# Maximum zone-centre phonon frequency without LO shift, minimum direct gap and elastic constant C11 of crystals that contain aluminium

For 7 crystals that contain aluminium, the maximum zone-centre phonon frequency without LO shift, minimum direct gap and elastic constant C11 were calculated with LDA, using SIESTA 5.4.2. The results are given in the following table.

| crystal | max. phonon at Γ, no LO shift (cm⁻¹) | minimum direct gap (eV) | C11 (GPa) |
|---|---|---|---|
| NaAlGe (half-Heusler) | 279.2 | 0.420 | 113.2 |
| NaAlTe2 (I-42d) | 343.7 | 2.223 | 55.7 |
| AlCd2AgSe4 (I-42m) | 357.8 | 0.809 | 78.3 |
| AlGaS3 (R-3) | 411.7 | 1.803 | 176.6 |
| Al2AsP (R3m) | 427.4 | 2.165 | 146.6 |
| Sr2VAlO6 (Fm-3m) | 833.7 | 1.387 | 343.4 |
| AlBAsN (R3m) | 908.9 | 0.814 | 350.9 |

In most cases, a higher maximum zone-centre phonon frequency without LO shift was accompanied by a higher elastic constant C11. A comparison of NaAlTe2 and NaAlGe gave a contrary result: NaAlTe2 had a higher maximum zone-centre phonon frequency without LO shift (343.7 cm⁻¹, against 279.2 cm⁻¹ for NaAlGe), but its elastic constant C11 was lower (55.7 GPa, against 113.2 GPa). Of the crystals in the table, AlBAsN had the highest maximum zone-centre phonon frequency without LO shift, at 908.9 cm⁻¹, and NaAlGe the lowest, at 279.2 cm⁻¹.